## Computed ionisation energy, mean nearest-neighbour distance, band gap and surface energy for a set of films that contain thallium

This table summarises the ionisation energy, mean nearest-neighbour distance, band gap and surface energy of 13 films that contain thallium. Each value comes from a PBE calculation run in VASP 6.6.1.

```
crystal,crystal structure,film,ionisation energy (eV),mean nearest-neighbour distance (Å),band gap (eV),surface energy (J/m²)
Tl6TeO6(0001),R-3,11.2 Å,4.30,2.1653,1.7,0.103
TiTl2As2S6(10-10),P-3,11.4 Å,4.93,2.4173,1.0,0.253
AlGaTlP3(010),Imm2,6.0 Å,5.15,2.4222,0.4,0.689
Tl2Ag2AsCl(100),Pmn2_1,4.6 Å,4.56,2.6938,1.2,0.142
TlBiS2(11-20),R-3m,8.3 Å,4.80,2.7215,1.6,0.229
TlAgSe(010),Pnma,4.7 Å,3.88,2.7283,1.0,0.155
YbTlSeS(11-20),R3m,8.4 Å,5.03,2.7377,0.9,0.255
TlBiSe2(11-20),R-3m,4.3 Å,4.91,2.8204,1.6,0.178
TlSbTe2(11-20),R-3m,9.0 Å,4.60,2.9815,0.9,0.180
Tl2CdSnTe4(100),I-42m,4.3 Å,5.16,3.0211,0.6,0.144
TlCl(001),rock salt,13.1 Å,5.56,3.0359,3.1,0.055
TlI(001),rock salt,7.1 Å,5.39,3.3274,2.8,0.050
KTlI2(110),P4/mmm,15.3 Å,5.25,3.6223,2.5,0.097
```

On the whole, the mean nearest-neighbour distance tends to rise with the ionisation energy. The tendency does not hold for AlGaTlP3(010) and TlSbTe2(11-20). The ionisation energy is 5.15 eV for AlGaTlP3(010) and 4.60 eV for TlSbTe2(11-20), while the mean nearest-neighbour distance is 2.4222 Å and 2.9815 Å respectively, so the mean nearest-neighbour distance of AlGaTlP3(010) is smaller. In terms of ionisation energy, the extremes are TlCl(001) (5.56 eV) and TlAgSe(010) (3.88 eV).